Change in volume per atom and distance to the site's neighbours of point defects in crystals that contain phosphorus

For 6 point defects in crystals that contain phosphorus, I ran HSE06 calculations in VASP 6.6.1 and collected the change in volume per atom and distance to the site's neighbours in the table below.

```
crystal	crystal structure	defect	change in volume (%)	mean distance to neighbours (Å)
AlP	zinc blende	Cl-doped, cell of 54 atoms	0.17	2.6273
ZnSnP2	I-42d	25% Te	4.25	2.8472
HgP2	P6_3/mmc	25% Ag	-8.58	3.0373
TaP	I4_1md	25% Nb	0.11	2.5206
Mg2PN3	Cmc2_1	25% Sb	11.39	2.5066
Zn2PN3	Cmc2_1	25% Sb	5.87	1.9577
```

The extremes of the change in volume per atom are Mg2PN3 with 25% Sb at 11.39 % and HgP2 with 25% Ag at -8.58 %. There is a tendency for the distance to the site's neighbours to be smaller where the change in volume per atom is larger. Compare ZnSnP2 with 25% Te with TaP with 25% Nb: at 4.25 % against 0.11 %, the change in volume per atom of ZnSnP2 with 25% Te is larger, while its distance to the site's neighbours of 2.8472 Å is larger than the 2.5206 Å of TaP with 25% Nb.